**Gap between filled and empty levels and maximum atomic spin moment of point defects in crystals that contain cadmium**

The following table gathers 6 point defects in crystals that contain cadmium, together with their gap between filled and empty levels and maximum atomic spin moment as calculated at the SCAN+rVV10 level in VASP 6.6.1. The crystal structures used here had been relaxed beforehand with r2SCAN.

```
crystal     crystal structure                                      defect  gap between filled and empty levels (eV)  max. spin moment of an atom (μB)
Cd5HgSe5S                  R3                  Sb-doped, cell of 48 atoms                                      0.18                              0.22
CdGeP2                  I-42d                                    6.25% Si                                      0.10                              0.17
CdAg2SiS4              Pmn2_1                  Ga-doped, cell of 32 atoms                                      0.05                              0.30
Zn4CdTeSe4                R3m  Se vacancy (site 1 of 4), cell of 29 atoms                                      0.02                              0.00
CdAs2                  I4_122                  In-doped, cell of 24 atoms                                      0.00                              0.00
CaCdC2O6                  R-3                  Ag-doped, cell of 40 atoms                                      0.00                              0.42
```

For this set of crystals, the gap between filled and empty levels neither rises nor falls in any recognisable way with the maximum atomic spin moment.